All values in the table below are results of calculations with PBEsol in the unnamed plane-wave code. They give the distance to the site's neighbours, density of states near the Fermi level, change in volume per atom and substitution energy of 13 point defects in crystals that contain yttrium.

```json
[
  {"crystal": "Y4TaN5", "crystal structure": "I4", "defect": "As-doped, cell of 40 atoms", "mean distance to neighbours (Å)": 2.5882, "DOS within 0.4 eV of the Fermi level (states/eV per atom)": 0.23, "change in volume (%)": 3.63, "substitution energy (eV)": 3.457},
  {"crystal": "YZrN2", "crystal structure": "R-3m", "defect": "Nb-doped, cell of 28 atoms", "mean distance to neighbours (Å)": 2.2653, "DOS within 0.4 eV of the Fermi level (states/eV per atom)": 0.24, "change in volume (%)": -0.97, "substitution energy (eV)": 1.544},
  {"crystal": "Y4ScAs5", "crystal structure": "I4/m", "defect": "Ti-doped, cell of 40 atoms", "mean distance to neighbours (Å)": 2.7073, "DOS within 0.4 eV of the Fermi level (states/eV per atom)": 0.18, "change in volume (%)": -0.86, "substitution energy (eV)": 1.384},
  {"crystal": "YSi2", "crystal structure": "I4_1/amd", "defect": "Hf-doped, cell of 30 atoms", "mean distance to neighbours (Å)": 2.9837, "DOS within 0.4 eV of the Fermi level (states/eV per atom)": 0.42, "change in volume (%)": -1.23, "substitution energy (eV)": 1.373},
  {"crystal": "CaYMg4", "crystal structure": "F-43m", "defect": "Mn-doped, cell of 24 atoms", "mean distance to neighbours (Å)": 2.9329, "DOS within 0.4 eV of the Fermi level (states/eV per atom)": 0.86, "change in volume (%)": -1.82, "substitution energy (eV)": 1.193},
  {"crystal": "YNbN2", "crystal structure": "P6_3/mmc", "defect": "V-doped, cell of 32 atoms", "mean distance to neighbours (Å)": 2.1980, "DOS within 0.4 eV of the Fermi level (states/eV per atom)": 0.05, "change in volume (%)": -0.96, "substitution energy (eV)": 1.192},
  {"crystal": "Y4HfN5", "crystal structure": "I4/m", "defect": "S-doped, cell of 30 atoms", "mean distance to neighbours (Å)": 2.5687, "DOS within 0.4 eV of the Fermi level (states/eV per atom)": 0.17, "change in volume (%)": 2.97, "substitution energy (eV)": 0.775},
  {"crystal": "YB4", "crystal structure": "P4/mbm", "defect": "Sc-doped, cell of 40 atoms", "mean distance to neighbours (Å)": 2.7798, "DOS within 0.4 eV of the Fermi level (states/eV per atom)": 0.12, "change in volume (%)": -0.84, "substitution energy (eV)": 0.760},
  {"crystal": "Y2CS", "crystal structure": "R-3m", "defect": "Si-doped, cell of 28 atoms", "mean distance to neighbours (Å)": 2.7157, "DOS within 0.4 eV of the Fermi level (states/eV per atom)": 0.21, "change in volume (%)": 3.09, "substitution energy (eV)": 0.487},
  {"crystal": "YC2", "crystal structure": "I4/mmm", "defect": "Lu-doped, cell of 24 atoms", "mean distance to neighbours (Å)": 2.5607, "DOS within 0.4 eV of the Fermi level (states/eV per atom)": 0.25, "change in volume (%)": -1.05, "substitution energy (eV)": 0.184},
  {"crystal": "Th3YP8", "crystal structure": "Pm", "defect": "As-doped, cell of 24 atoms", "mean distance to neighbours (Å)": 2.9255, "DOS within 0.4 eV of the Fermi level (states/eV per atom)": 0.39, "change in volume (%)": 0.72, "substitution energy (eV)": 0.128},
  {"crystal": "YMgAg", "crystal structure": "P-62m", "defect": "Ga-doped, cell of 27 atoms", "mean distance to neighbours (Å)": 3.0000, "DOS within 0.4 eV of the Fermi level (states/eV per atom)": 0.82, "change in volume (%)": -0.32, "substitution energy (eV)": -0.725},
  {"crystal": "Y5Si3", "crystal structure": "P6_3/mcm", "defect": "Sb-doped, cell of 32 atoms", "mean distance to neighbours (Å)": 3.2322, "DOS within 0.4 eV of the Fermi level (states/eV per atom)": 0.69, "change in volume (%)": 0.92, "substitution energy (eV)": -0.739}
]
```

The distance to the site's neighbours ranges from 2.1980 Å for V-doped YNbN2 to 3.2322 Å for Sb-doped Y5Si3. Crystals with a higher density of states near the Fermi level tend to have a larger distance to the site's neighbours as well.

A counterexample is provided by Nb-doped YZrN2 and Sc-doped YB4. The density of states near the Fermi level is 0.24 states/eV per atom for Nb-doped YZrN2 and 0.12 states/eV per atom for Sc-doped YB4, so that of Nb-doped YZrN2 is higher. The distance to the site's neighbours is 2.2653 Å for Nb-doped YZrN2 and 2.7798 Å for Sc-doped YB4, so that of Nb-doped YZrN2 is smaller. A further exception is Lu-doped YC2, whose density of states near the Fermi level of 0.25 states/eV per atom is higher than the 0.18 states/eV per atom of Ti-doped Y4ScAs5, while its distance to the site's neighbours of 2.5607 Å is smaller than that of Ti-doped Y4ScAs5 (2.7073 Å). The mean distance to the site's neighbours is 2.4051 Å over the 4 crystals that contain nitrogen and 2.8709 Å over the remaining ones.

The defect energies are for neutral defects, with atoms exchanged with the pure elements.